Crystals that contain ruthenium compared by volume per atom and density

We ran r2SCAN calculations in VASP 6.6.1 for 12 crystals that contain ruthenium, and the table gives their volume per atom and density. The mean atomic mass needs no calculation, since the formula already fixes it.

```
crystal      structure  volume per atom (Å³)  mean atomic mass (u)  density (g/cm³)
Ru3Te5Se            Cm                23.215                113.35             8.11
Sc3Ru2          P6_3/m                19.798                 67.40             5.65
Ba2RuBiO6        Fm-3m                15.314                 68.07             7.38
NbAl2Ru          I-4m2                15.214                 61.98             6.77
Nb2Ru3MoSi3       Amm2                14.457                 74.36             8.54
Pt5Rh2Ru7         P3m1                14.249                134.91            15.72
PtRu7            P-6m2                13.782                112.82            13.59
Al4NiPt2Ru        Cmmm                13.383                 82.23            10.20
Al3CoNiRu         P3m1                12.099                 49.94             6.85
CoNiRu2Si4        Cmmm                11.698                 54.01             7.67
NbRuW2O8          Cmmm                11.200                 57.47             8.52
RuO2            rutile                10.427                 44.36             7.06
```

The mean atomic mass and the density tend to rise together: a higher mean atomic mass usually comes with a higher density. An exception appears with Sc3Ru2 (mean atomic mass 67.40 u, density 5.65 g/cm³) and CoNiRu2Si4 (mean atomic mass 54.01 u, density 7.67 g/cm³): the crystal with the higher mean atomic mass, Sc3Ru2, has the lower density. Sc3Ru2 has heavier atoms than CoNiRu2Si4, yet it is less dense. Each atom takes up 19.798 Å³, against 11.698 Å³ for CoNiRu2Si4, and that accounts for the difference. A mean density of 13.17 g/cm³ holds for the 3 crystals that contain platinum, compared with 7.39 g/cm³ for the others.